We computed the elastic constant C12 and density of 17 crystals of three elements with PET-OMAD-S in UPET 0.3.1. The values are listed below.

```
crystal	structure	C12 (GPa)	density (g/cm³)
SrAs2S6	P-31m	53.00	3.43
Al2CoRu	P4/mmm	129.59	7.24
GaAgO2	R-3m	84.61	7.29
Ta3SiGe2	P-3m1	99.04	11.48
SrGaSb	R3	66.05	5.16
Ga2RhRu	Heusler	142.80	10.72
Al2SbAs	P-4m2	23.28	4.02
LiGaS2	I-42d	29.05	2.97
Hf3BC2	I4/mmm	178.74	12.40
LiZnPt6	P4/mmm	159.88	18.11
Zn2SeS	P4/mmm	58.92	5.87
NbSiC2	R3m	103.30	4.95
Hf3AlB8	P6/mmm	86.30	9.49
GaIn6Sb7	R3m	27.42	5.66
ZnHgSe2	P3m1	43.52	6.92
InCuO2	R-3m	80.08	6.40
NbSnC2	P-3m1	187.58	6.79
```

Looking down the table, one sees that the elastic constant C12 mostly follows the density: crystals with a higher density usually have a higher elastic constant C12. Ta3SiGe2 is an exception to this trend: its density is higher than that of NbSnC2 (11.48 g/cm³ against 6.79 g/cm³), yet its elastic constant C12 is lower (99.04 GPa against 187.58 GPa). ZnHgSe2 and NbSiC2 are likewise an exception, since ZnHgSe2 has the higher density, 6.92 g/cm³ compared with 4.95 g/cm³, but an elastic constant C12 that is lower: 43.52 GPa compared with 103.30 GPa. For the 3 crystals that contain carbon, the mean elastic constant C12 comes to 156.54 GPa. The other crystals give a mean of 77.40 GPa.